### Computed density and longitudinal speed of sound for a set of crystals of space group I4/mmm that contain oxygen

Using SevenNet, we computed the density and longitudinal speed of sound of 17 crystals of space group I4/mmm that contain oxygen at the SevenNet-0 level. The results are listed in the table. The mean atomic mass is included for reference and is fixed by the formula, independent of the calculations.

```
crystal        density (g/cm³)  longitudinal speed of sound (km/s)  mean atomic mass (u)
Hf2TiP2O                   8.3                               5.224                  80.5
Li2Ta2PbO7                 7.8                               5.063                  57.9
Hf2N2O                     7.6                               4.685                  80.2
Ba4Hf2TiNbO12              7.2                               6.109                  62.0
Ce2AsO2                    6.8                               4.259                  77.4
Sr4Bi2O                    5.8                               3.017                 112.1
Mn2CuO3                    5.8                               5.674                  36.9
SrCaCo2O4                  4.9                               5.429                  38.7
Ba4Zr2Hf2S11O              4.8                               4.903                  72.9
Ca3Ru2O7                   4.7                               6.542                  36.2
Sr4Sb2O                    4.7                               3.618                  87.1
SrCaCr2O4                  4.5                               5.963                  37.0
Li3SbO4                    4.5                               6.170                  25.8
Sr4As2O                    4.4                               3.908                  73.8
Zr2N2O                     4.1                               6.396                  45.3
Sr4P2O                     3.8                               4.743                  61.2
Ca2ZnCl2O2                 3.5                               5.468                  35.5
```

For the majority of entries, a crystal whose mean atomic mass is higher than that of another has a lower longitudinal speed of sound. This trend is not without exceptions. Zr2N2O has a higher mean atomic mass than Ca2ZnCl2O2 (45.3 u against 35.5 u), yet its longitudinal speed of sound is higher (6.396 km/s against 5.468 km/s).